Calculated with PBE+D3 in SIESTA 5.4.2, the volume per atom, maximum zone-centre phonon frequency without LO shift and minimum optical phonon frequency of 9 crystals that contain bismuth are listed here. The mean atomic mass is not a calculated result but follows from the formula.

| crystal | volume per atom (Å³) | max. phonon at Γ, no LO shift (cm⁻¹) | min. optical phonon at Γ (cm⁻¹) | mean atomic mass (u) |
|---|---|---|---|---|
| AuBiH2F2 (R3m) | 15.0 | 1034.6 | −507.3 | 74 |
| GaBiO3 (R-3c) | 12.1 | 665.0 | −130.5 | 65 |
| Bi2SeO2 (R-3m) | 20.7 | 317.4 | 38.5 | 106 |
| Bi2Sb2Te3Se3 (C2/m) | 31.2 | 175.4 | 39.7 | 128 |
| Bi2Se3 (R-3m) | 29.3 | 178.9 | 42.8 | 131 |
| BiSbTe2Se (R3m) | 31.9 | 170.0 | 48.1 | 133 |
| KMgBi (P4/nmm) | 33.5 | 260.1 | 52.8 | 91 |
| Bi2IBrO2 (P4mm) | 23.3 | 437.9 | 53.7 | 109 |
| LiBiO3 (R-3) | 12.8 | 523.1 | 88.9 | 53 |

A higher maximum zone-centre phonon frequency without LO shift tends to go with a smaller volume per atom, with some exceptions. An exception is KMgBi. Its maximum zone-centre phonon frequency without LO shift, 260.1 cm⁻¹, is higher than that of Bi2Sb2Te3Se3, 175.4 cm⁻¹, but its volume per atom, 33.5 Å³, is larger than the 31.2 Å³ of Bi2Sb2Te3Se3. The volume per atom averages 17.2 Å³ among the 4 crystals that contain oxygen and 28.2 Å³ among the rest. Volume per atom ranges from 12.1 Å³ for GaBiO3 to 33.5 Å³ for KMgBi. Where the phonon table shows a negative frequency, the frequency is imaginary and the structure is not stable in this form.